# Computed formation energy and maximum zone-centre phonon frequency without LO shift for crystals that contain iridium

The table holds 10 crystals that contain iridium with their formation energy and maximum zone-centre phonon frequency without LO shift, all calculated with PET-OMAD-S using UPET.

| crystal | formation energy (eV/atom) | max. phonon at Γ, no LO shift (cm⁻¹) |
|---|---|---|
| Al8Cu3Ir (C222) | -0.30 | 340.91 |
| AgIrSi2 (Pmn2_1) | -0.19 | 390.54 |
| Li2GaIr (F-43m) | -0.39 | 433.78 |
| Al3Cu3Ir2 (P-6m2) | -0.31 | 398.98 |
| YIr (CsCl type) | -0.76 | 151.51 |
| Li2ZnIr (F-43m) | -0.15 | 424.87 |
| AuIrMo6 (Pm-3) | 0.02 | 242.48 |
| PtIrSiGe (Pm) | -0.61 | 399.37 |
| TaIr3 (Cu3Au type) | -0.69 | 171.29 |
| In2CuIr (P4/mmm) | 0.02 | 197.68 |

In these crystals the formation energy and the maximum zone-centre phonon frequency without LO shift look unrelated.